A table of effective hole mass, effective electron mass, band gap and formation energy for crystals that contain oxygen

We calculated the effective hole mass, effective electron mass, band gap and formation energy of 9 crystals that contain oxygen with PBE, using VASP 6.6.1, and collected the results in the table.

| crystal | hole mass (mₑ) | electron mass (mₑ) | band gap (eV) | formation energy (eV/atom) |
|---|---|---|---|---|
| Zr2HfGe2O10 (R-3m) | 1.1 | 0.7 | 1.710 | -2.402 |
| KYTi2O6 (Amm2) | 1.4 | 1.8 | 2.287 | -3.010 |
| GeSn3O8 (P3m1) | 3.3 | 0.3 | 1.393 | -1.268 |
| MgZn6O7 (Cm) | 0.5 | 0.2 | 0.918 | -1.606 |
| TaVO5 (Pmm2) | 2.8 | 2.4 | 0.887 | -2.543 |
| TiTeO4 (Cmmm) | 2.0 | 0.4 | 0.787 | -1.885 |
| Li2NbBiO6 (R32) | 4.6 | 0.6 | 1.258 | -1.893 |
| BaLaScO4 (I4mm) | 1.5 | 0.7 | 3.037 | -3.214 |
| AlBiO3 (R32) | 1.0 | 0.6 | 1.302 | -1.878 |

In most cases a crystal with a larger effective electron mass than another has a lower formation energy. Not every pair follows this. For TaVO5 and BaLaScO4 the effective electron mass is 2.4 mₑ and 0.7 mₑ, and the formation energy is -2.543 eV/atom and -3.214 eV/atom, so TaVO5 has the larger effective electron mass but the higher formation energy. The formation energy ranges from -3.214 eV/atom for BaLaScO4 up to -1.268 eV/atom for GeSn3O8.